Listed below are 12 crystals of four elements together with their formation energy, Young's modulus and bulk modulus. These values were obtained from PBEsol calculations in the unnamed plane-wave code. The mean atomic mass is included for reference. It is determined by the formula, not by the calculations.

```
crystal            mean atomic mass (u)  formation energy (eV/atom)  Young's modulus (GPa)  bulk modulus (GPa)
Mn2AlAgO4 (I-42m)                    39                      -1.524                   42.6                 127
ZnHgTeSe (P3m1)                     118                      -0.286                   44.6                  48
ZnCdHg4S6 (Cm)                       98                      -0.370                   48.7                  63
AlAgSiSe4 (I-4)                      68                      -0.511                   52.9                  38
MgBePb2As4 (I-4)                     93                      -0.033                   60.5                  52
In6Sb3AsP2 (Pmm2)                    99                      -0.101                   61.6                  51
Ga3In3Sb2As4 (Cm)                    91                      -0.163                   72.5                  55
ScIn2Cu3O6 (C2/m)                    47                      -1.552                  103.7                 137
Ga3BAs3N (Cm)                        57                      -0.070                  115.8                  84
Sc3GaIn2N6 (P3m1)                    43                      -0.954                  120.0                 137
Ti3NbAl2N2 (P3m1)                    40                      -1.184                  293.9                 173
Zr3HfTi2N6 (Cm)                      53                      -1.878                  418.9                 270
```

- Of the crystals in the table, MgBePb2As4 has the highest formation energy, at -0.033 eV/atom, and Zr3HfTi2N6 has the lowest, at -1.878 eV/atom.
- In general, crystals with a higher bulk modulus have a lower formation energy, although the relation is not strict.
- The tendency is not followed by Ga3BAs3N and AlAgSiSe4. Here Ga3BAs3N has the higher bulk modulus, 84 GPa compared with 38 GPa, while its formation energy of -0.070 eV/atom is higher than the value of -0.511 eV/atom for AlAgSiSe4.
- Separating the 4 crystals that contain arsenic from the rest gives mean formation energies of -0.092 eV/atom and -1.032 eV/atom, respectively.